Each of the 14 films with (11-20) faces below is given with its work function and maximum atomic spin moment. These were calculated with LDA in SIESTA. The geometries come from an earlier relaxation with PBE.

```
crystal         crystal structure                    film  work function (eV)  max. spin moment of an atom (μB)
NaCrSeS(11-20)                R3m                   3.7 Å               4.120                              2.91
MgNiO2(11-20)                R-3m                   4.5 Å               4.180                              1.19
NaCrSe2(11-20)               R-3m                   3.8 Å               4.309                              3.00
CoNi2(11-20)                    –  8 Å, Co at the surface               4.321                              1.87
Ni2Cu(11-20)            CdI2 type                   3.8 Å               4.389                              0.71
Ni(11-20)                       –  8 Å, Ni at the surface               4.433                              0.76
FePd(11-20)                  R-3m                   5.4 Å               4.537                              3.15
Co2Pd(11-20)            CdI2 type                   5.3 Å               4.555                              1.92
CoPd(11-20)                  R-3m                   6.7 Å               4.663                              2.00
FeNiPt(11-20)                P3m1                   4.0 Å               4.709                              3.05
CrSi(11-20)              P6_3/mmc                   4.2 Å               4.951                              2.30
FeSe(11-20)             NiAs type                   5.7 Å               4.956                              2.40
CrAgTe2(11-20)                R3m                   8.2 Å               5.016                              3.49
Ni2Pd(11-20)                    –  8 Å, Pd at the surface               5.053                              0.80
```

The work function ranges from 4.120 eV for NaCrSeS(11-20) to 5.053 eV for Ni2Pd(11-20). No clear link between maximum atomic spin moment and work function appears in these data.